**Calculated volume per atom and density for crystals that contain selenium**

The table lists the volume per atom and density of 9 crystals that contain selenium, all calculated with PBE+D3(BJ) in ABINIT 10.8.3.

| crystal | volume per atom (Å³) | density (g/cm³) |
|---|---|---|
| Sb4Te5Se (R-3m) | 30.52 | 6.6 |
| Ga4TeSeS2 (P3m1) | 24.25 | 4.7 |
| GaInSe2 (P-6m2) | 26.90 | 5.3 |
| Al4TeSe2S (P3m1) | 25.11 | 3.5 |
| In2SeS (P-3m1) | 27.92 | 5.1 |
| TeSe (P3_221) | 27.79 | 6.2 |
| InSe (rock salt) | 24.86 | 6.5 |
| CdSe (P3_221) | 24.24 | 6.6 |
| Al3GaTe2SeS (P3m1) | 26.48 | 4.1 |

Although the volume per atom of Ga4TeSeS2 (24.25 Å³) is close to that of CdSe (24.24 Å³), their densities differ clearly: 4.7 g/cm³ against 6.6 g/cm³. The density does not follow the volume per atom in any clear way here. We use the relation that density equals the mean atomic mass divided by the volume per atom. If the mass is given in u and the volume in Å³, a factor of 1.6605 converts the quotient to g/cm³. Among the crystals, 4 contain sulfur. Their density averages 4.3 g/cm³, while that of the others averages 6.2 g/cm³. Whether each of these crystals can be made is not something these calculations can decide, and some of them have so far existed only on paper.